### Crystals of space group Imm2 and their computed formation energy and refractive index

The table lists formation energy and refractive index for 7 crystals of space group Imm2. All values were calculated with PBEsol in VASP.

```
crystal      formation energy (eV/atom)  long-wavelength refractive index
Si2N2O                           -1.737                               1.8
LaYAl2O6                         -3.438                               2.1
Mg3Se2S                          -1.277                               2.1
Mg4CdSe4S                        -1.107                               2.2
Sc2Al2InN5                       -1.251                               2.8
Sc2AlGaInN5                      -1.040                               2.9
Sc2Ga2InN5                       -0.836                               3.1
```

Sc2Ga2InN5 has the highest formation energy in the table, at -0.836 eV/atom. LaYAl2O6 has the lowest, at -3.438 eV/atom. Crystals with a higher formation energy mostly have a higher refractive index as well. Si2N2O and LaYAl2O6 go against the tendency. The formation energy is higher for Si2N2O, at -1.737 eV/atom against -3.438 eV/atom. Its refractive index is still lower, at 1.8 against 2.1. The mean formation energy is -1.042 eV/atom among the 3 crystals that contain indium. It is -1.890 eV/atom among the others.